## Crystals that contain oxygen, calculated Young's modulus and transverse speed of sound

This section collects Young's modulus and transverse speed of sound for 12 crystals that contain oxygen. All values are my own LDA results from the unnamed code.

```
crystal	structure	Young's modulus (GPa)	transverse speed of sound (km/s)
CaBiAsO6	P312	140.5	2.974
HfWO4	Cmmm	200.3	2.675
ScGaO3	R-3	230.7	4.074
NaCoO2	R-3m	254.2	4.371
MgSnO3	R-3	214.4	3.805
ScInCdO4	R3m	105.6	2.507
WMoO4	Cmmm	399.4	4.162
CdO	wurtzite	43.2	1.478
ZrGe3O8	Cmmm	309.8	4.467
SrCaSn2O6	P4/mmm	237.5	3.947
NbAlSiGeO8	I-4m2	199.7	3.881
LuNbSiGeO8	I-4m2	253.0	3.919
```

Where the transverse speed of sound is higher, the Young's modulus tends to be higher too. ScGaO3 and LuNbSiGeO8 go against this: ScGaO3 has the higher transverse speed of sound of the two (4.074 km/s against 3.919 km/s), yet its Young's modulus is lower (230.7 GPa against 253.0 GPa). WMoO4 has the highest Young's modulus in the table, at 399.4 GPa, and CdO the lowest, at 43.2 GPa.